Exercise: surface energy, density of states near the Fermi level, mean nearest-neighbour distance and work function for a set of films that contain palladium

In the table, 14 films that contain palladium appear with their surface energy, density of states near the Fermi level, mean nearest-neighbour distance and work function. Each value was calculated with LDA in VASP 6.6.1.

| crystal | crystal structure | film | surface energy (J/m²) | DOS within 0.2 eV of the Fermi level (states/eV per atom) | mean nearest-neighbour distance (Å) | work function (eV) |
|---|---|---|---|---|---|---|
| Pd3Ir(10-10) | P-3m1 | 7.0 Å | 2.1 | 1.7 | 2.6278 | 5.6 |
| PdS2(100) | Pbca | 8.3 Å | 0.9 | 0.3 | 2.1342 | 5.6 |
| Pd4S(100) | P-42_1c | 5.1 Å | 1.4 | 1.0 | 2.2591 | 5.4 |
| CoPd(10-10) | P-3m1 | 6.8 Å | 2.1 | 1.2 | 2.4304 | 5.4 |
| AuPd(11-20) | R-3m | 7.0 Å | 1.8 | 0.8 | 2.7031 | 5.3 |
| PdPt(100) | P4/nmm | 6.9 Å | 2.3 | 1.9 | 2.6283 | 5.3 |
| Ni5Pd2(100) | C2/m | 12.5 Å | 2.4 | 1.8 | 2.4110 | 5.2 |
| PdSe2(100) | Pa-3 | 12.4 Å | 0.5 | 0.5 | 2.4537 | 5.1 |
| PdSb(11-20) | NiAs type | 8.1 Å | 1.0 | 0.5 | 2.6402 | 5.0 |
| PdPtSi2(100) | Pmn2_1 | 5.3 Å | 1.7 | 0.4 | 2.3695 | 5.0 |
| Ag2PdSn(001) | Pmmn | 10.3 Å | 1.1 | 0.3 | 2.7724 | 4.9 |
| Al3NiPd(11-20) | P3m1 | 4.1 Å | 1.7 | 0.5 | 2.4366 | 4.8 |
| NiPdSiGe(010) | Pmc2_1 | 11.8 Å | 1.9 | 0.4 | 2.3315 | 4.6 |
| LaPd2Sb2(100) | P4/nmm | 9.2 Å | 1.0 | 0.5 | 2.6905 | 4.4 |

The table showed a tendency for the surface energy to be higher in crystals whose density of states near the Fermi level was higher. One exception was Pd4S(100). Its density of states near the Fermi level of 1.0 states/eV per atom was higher than the 0.4 states/eV per atom of NiPdSiGe(010), but its surface energy of 1.4 J/m² was lower than the 1.9 J/m² of NiPdSiGe(010).